The lattice parameter a, formation energy and density of crystals of space group I4/mmm that contain chlorine

For 9 crystals of space group I4/mmm that contain chlorine, the table gives the lattice parameter a, formation energy and density. These are calculated values, obtained with LDA in SIESTA 5.4.2. The column with the mean atomic mass needs no calculation, since it follows from the formula.

```
crystal	mean atomic mass (u)	a (Å)	formation energy (eV/atom)	density (g/cm³)
Zn3Cu2Cl2O4	41.65	3.7532	-0.99	6.0
CuPb2Cl2O2	82.98	3.9295	-1.25	8.0
Cs2CuCl4	67.31	4.8760	-1.69	4.1
Cs2FeCl4	66.21	4.8691	-1.77	4.0
Mg3Ga2Cl2O5	30.27	3.6937	-2.17	4.0
Ca3Cu2Cl2O4	34.75	3.7957	-2.40	4.3
Ca2CuCl2O2	35.23	3.7994	-2.46	3.9
Ca3Ga2Cl2O5	34.21	3.7804	-2.80	4.2
Sr3Ga2Cl2O5	46.10	3.8677	-2.85	5.3
```

The lattice parameter a and the mean atomic mass tend to move in the same direction here, so crystals with a larger lattice parameter a generally have a higher mean atomic mass. One exception is Ca3Cu2Cl2O4, with a lattice parameter a of 3.7957 Å and a mean atomic mass of 34.75 u, compared with Zn3Cu2Cl2O4, with a lattice parameter a of 3.7532 Å and a mean atomic mass of 41.65 u. Its lattice parameter a is larger, but its mean atomic mass is lower. Along Mg3Ga2Cl2O5 3.6937 Å, Ca3Ga2Cl2O5 3.7804 Å, Sr3Ga2Cl2O5 3.8677 Å, where one element moves down its group and the rest stays the same, the lattice parameter a goes up at every step.